Ionisation energy, minimum direct gap and electron affinity in a set of films that contain lithium

Below are the ionisation energy, minimum direct gap and electron affinity of 6 films that contain lithium. They were calculated with PBE+D3(BJ). The program was VASP. The crystal structures had been relaxed beforehand with a different method, PBE.

| crystal | crystal structure | film | ionisation energy (eV) | minimum direct gap (eV) | electron affinity (eV) |
|---|---|---|---|---|---|
| LiAlO2(001) | P4_12_12 | 7.9 Å | 6.28 | 3.757 | 2.52 |
| LiBiI4(110) | Imma | 12.5 Å | 6.23 | 1.955 | 4.29 |
| LiInO2(001) | I4_1/amd | 4.8 Å | 5.28 | 0.986 | 4.65 |
| Na2LiGaAs2(110) | Cmce | 13.9 Å | 4.12 | 0.763 | 3.42 |
| Li3As(110) | Fm-3m | 6.5 Å | 4.16 | 0.711 | 3.45 |
| Ca4LiGaAs4(010) | Cm | 8.5 Å | 3.81 | 0.464 | 3.35 |

The table shows a tendency. The ionisation energy mostly grows with the minimum direct gap. Na2LiGaAs2(110) and Li3As(110) form an exception. Na2LiGaAs2(110) has the larger minimum direct gap of the two, with 0.763 eV against 0.711 eV. Its ionisation energy, however, is lower, with 4.12 eV against 4.16 eV. Consider the 3 crystals that contain arsenic. Their minimum direct gap has a mean of 0.646 eV. The other crystals have a mean minimum direct gap of 2.233 eV. The largest minimum direct gap belongs to LiAlO2(001). The smallest minimum direct gap belongs to Ca4LiGaAs4(010).